Minimum direct gaps of crystals of space group I4/mmm

This table brings together 10 crystals of space group I4/mmm and reports their minimum direct gaps, which we compute with LDA in SIESTA 5.4.2. The structures we use had previously been relaxed with a different method, r2SCAN. The formula alone determines the mean atomic mass, so this column is not a calculated result.

```
crystal     mean atomic mass (u)  minimum direct gap (eV)
Ca4Bi2O                       85                      1.1
Ta2PbBi2O9                    81                      2.6
BaTa2Bi2O9                    76                      2.3
Ba2HfO4                       74                      3.5
CaTa2Bi2O9                    69                      2.5
SnO2                          50                      1.4
Zr3HfO8                       48                      3.3
Sc2InN3                       41                      0.4
Nb2O5                         38                      0.8
Mg6CdO7                       26                      3.0
```

Of all entries, Ba2HfO4 shows the largest minimum direct gap (3.5 eV), while Sc2InN3 shows the smallest (0.4 eV). Across the table, the mean atomic mass and the minimum direct gap appear unrelated.